For 13 crystals that contain mercury, we calculated the minimum direct gap, longitudinal speed of sound and Young's modulus with PBEsol, using VASP 6.6.1. The results are collected in the table.

```
crystal     structure  minimum direct gap (eV)  longitudinal speed of sound (km/s)  Young's modulus (GPa)
CdHgS2           P3m1                    0.164                                3.65                   45.3
Cd3HgSe2S2       P3m1                    0.184                                3.61                   43.6
CdHgS2          P-4m2                    0.188                                3.65                   45.6
HgPt3O6          Cmmm                    0.228                                5.02                  189.2
Cd3HgTe4        P-4m2                    0.240                                3.09                   38.0
Cd2HgSeS2       I-4m2                    0.266                                3.63                   44.4
Cd5HgTe6         P3m1                    0.279                                3.11                   37.1
Mg2HgTe2S        P3m1                    0.616                                3.47                   36.0
Rb4HgP2          R-3m                    0.936                                2.67                   19.9
Al2HgTe4          I-4                    1.162                                3.06                   43.8
Cs2HgTe2         Pbam                    1.756                                1.82                   12.3
Cs2HgS        Heusler                    1.868                                2.24                   22.0
Cs2HgTe       Heusler                    1.960                                1.99                   17.8
```

The longitudinal speed of sound and the Young's modulus tend to move together in this table, although not every pair of crystals follows the pattern. Mg2HgTe2S and Al2HgTe4 go against this tendency. The longitudinal speed of sound is 3.47 km/s for Mg2HgTe2S and 3.06 km/s for Al2HgTe4, so it is higher for Mg2HgTe2S, but the Young's modulus of Mg2HgTe2S is lower: 36.0 GPa compared with 43.8 GPa. The longitudinal speed of sound ranges from 1.82 km/s for Cs2HgTe2 to 5.02 km/s for HgPt3O6.